Films with (100) faces: calculated minimum direct gap and ionisation energy

This table collects PBE results for the minimum direct gap and ionisation energy of 10 films with (100) faces. I performed the calculations with VASP. For the crystal structures, I relied on a prior relaxation performed with PBEsol.

| crystal | crystal structure | film | minimum direct gap (eV) | ionisation energy (eV) |
|---|---|---|---|---|
| Al2O3(100) | C2/m | 22.9 Å | 4.550 | 6.76 |
| CdSO4(100) | Pmn2_1 | 16.3 Å | 3.427 | 7.62 |
| Li2ScInO4(100) | I-4m2 | 10.6 Å | 2.983 | 5.26 |
| HgSO4(100) | Pmn2_1 | 9.8 Å | 1.927 | 7.57 |
| Sc2GeS4(100) | I-4m2 | 5.2 Å | 1.761 | 4.96 |
| ZrHfSe4(100) | I-4m2 | 5.3 Å | 0.937 | 5.79 |
| CsRbO2(100) | Imm2 | 8.4 Å | 0.906 | 1.89 |
| Si2Ge3Sn(100) | I-4m2 | 8.1 Å, H-capped | 0.854 | 4.37 |
| BaHfTe3(100) | Pnma | 16.1 Å | 0.738 | 5.11 |
| Si2GeC(100) | Pmn2_1 | 10.1 Å | 0.713 | 4.85 |

- Of all entries, Al2O3(100) has the largest minimum direct gap (4.550 eV) and Si2GeC(100) the smallest (0.713 eV).
- In general, the ionisation energy is higher where the minimum direct gap is larger, although the trend is not strict.
- Compare CsRbO2(100) and BaHfTe3(100). The minimum direct gap of CsRbO2(100) is larger (0.906 eV against 0.738 eV), but its ionisation energy is lower (1.89 eV against 5.11 eV), contrary to the tendency.
- I find a mean minimum direct gap of 2.759 eV for the 5 crystals that contain oxygen, and of 1.001 eV for all others.